**Worked example: density, volume per atom and formation energy of crystals of space group C2/m**

Using MACE with MACE-MPA-0, density, volume per atom and formation energy were computed for 11 crystals of space group C2/m, and these values make up the table below. Unlike the other columns, the mean atomic mass comes from the chemical formula, not from the calculations.

| crystal | density (g/cm³) | volume per atom (Å³) | mean atomic mass (u) | formation energy (eV/atom) |
|---|---|---|---|---|
| Co4PtSi10 | 5.81 | 13.6 | 47.4 | -0.478 |
| GeBiSbTe4 | 6.93 | 31.3 | 130.5 | -0.037 |
| ZrAl5C6 | 3.89 | 10.6 | 24.8 | 0.287 |
| Cr3Se4 | 5.54 | 20.2 | 67.4 | -0.502 |
| TaNb3C4 | 9.27 | 11.4 | 63.5 | -0.573 |
| Zr2Hf4C3N3 | 10.99 | 12.3 | 81.2 | -1.319 |
| ZrTi3N4 | 5.87 | 10.3 | 36.4 | -1.725 |
| MnFe2CoNi2Pt2 | 11.74 | 13.0 | 91.6 | -0.122 |
| ZrHfNb4C2N4 | 8.71 | 11.5 | 60.1 | -1.071 |
| Pb5Te2Se3 | 7.86 | 32.3 | 152.8 | -0.508 |
| FeNi6Os | 10.75 | 11.6 | 74.8 | 0.021 |

Reading down the column, Pb5Te2Se3 has the largest volume per atom, 32.3 Å³, and ZrTi3N4 the smallest, 10.3 Å³. If the rows are compared pairwise, the one with the higher mean atomic mass usually also has the larger volume per atom.

FeNi6Os runs against this trend. Its mean atomic mass is higher than that of Co4PtSi10 (74.8 u against 47.4 u), yet its volume per atom is smaller (11.6 Å³ against 13.6 Å³). Splitting the table helps. For the 4 crystals that contain zirconium, the mean volume per atom is 11.2 Å³, and for the remaining ones it is 19.1 Å³.